## Maximum gap near the Fermi level, distance to the site's neighbours and change in volume per atom in indium-doped crystals that contain sulfur from calculations

Here, 6 indium-doped crystals that contain sulfur are listed with their maximum gap near the Fermi level, distance to the site's neighbours and change in volume per atom. Each value was computed with PBE in Quantum ESPRESSO 7.5.

```
crystal  crystal structure                                                                defect  max. gap near the Fermi level (eV)  mean distance to neighbours (Å)  change in volume (%)
Zn2HgS3             P6_3mc                                            In-doped, cell of 36 atoms                               0.317                             2.52                   0.9
GeSnTeS                R3m                                            In-doped, cell of 28 atoms                               0.348                             2.83                  -0.1
Cd2SeS                P3m1  In-doped, −2.4% biaxial strain in the (0001) plane, cell of 36 atoms                               0.518                             2.62                   0.9
CdS               wurtzite                                            In-doped, cell of 36 atoms                               0.968                             2.55                   1.0
ZnCd2S3               P3m1                                            In-doped, cell of 24 atoms                               0.970                             2.56                   1.7
SnS2                 Fd-3m                                            In-doped, cell of 24 atoms                               1.086                             2.65                   0.3
```

The table spans values of the change in volume per atom from -0.1 % to 1.7 %. The top value is found for In-doped ZnCd2S3. The bottom value is found for In-doped GeSnTeS. Most crystals with a larger distance to the site's neighbours show a smaller change in volume per atom. This does not have to hold for every pair. The trend does not hold for In-doped ZnCd2S3 and In-doped Zn2HgS3. In-doped ZnCd2S3 has a distance to the site's neighbours of 2.56 Å, while In-doped Zn2HgS3 has 2.52 Å. However, In-doped ZnCd2S3 has a change in volume per atom of 1.7 %, which is larger than the 0.9 % of In-doped Zn2HgS3. A mean change in volume per atom of 1.2 % is found for the 3 crystals that contain cadmium. The remaining crystals give a mean of 0.4 %.